## Crystals that contain molybdenum and their density and mean nearest-neighbour distance

I ran PET-OMAD-S calculations in UPET for 7 crystals that contain molybdenum. The table gives their density and mean nearest-neighbour distance. The mean atomic mass is not a result of the calculations. It follows from the formula.

| crystal | structure | density (g/cm³) | mean atomic mass (u) | mean nearest-neighbour distance (Å) |
|---|---|---|---|---|
| W7Mo | C2/m | 18.325 | 173 | 2.728 |
| TaWMo | I4mm | 15.801 | 154 | 2.729 |
| WMo2 | C2/m | 13.451 | 125 | 2.715 |
| TaNbMo2As8 | P1 | 8.600 | 89 | 2.565 |
| ZrMoGe2 | R-3m | 7.717 | 83 | 2.584 |
| HfMoN2 | Pnnm | 11.670 | 76 | 2.220 |
| MoSeO6 | P6/mmm | 4.144 | 34 | 1.836 |

For density, W7Mo is at the top with 18.325 g/cm³. MoSeO6 is at the bottom with 4.144 g/cm³. Crystals with a higher density mostly have a higher mean atomic mass as well. It is a tendency, not a strict rule. Against this, HfMoN2 has a higher density than TaNbMo2As8 (11.670 g/cm³ against 8.600 g/cm³). Its mean atomic mass, 76 u, is lower than that of TaNbMo2As8, 89 u. The atoms of TaNbMo2As8 are heavier than those of HfMoN2. Even so, TaNbMo2As8 is less dense. Each atom in TaNbMo2As8 has 17.138 Å³ of space, against 10.759 Å³ in HfMoN2. Since density is mean atomic mass divided by volume per atom, the extra room outweighs the extra mass. The 3 crystals that contain tungsten have a mean density of 15.859 g/cm³. The others average 8.033 g/cm³.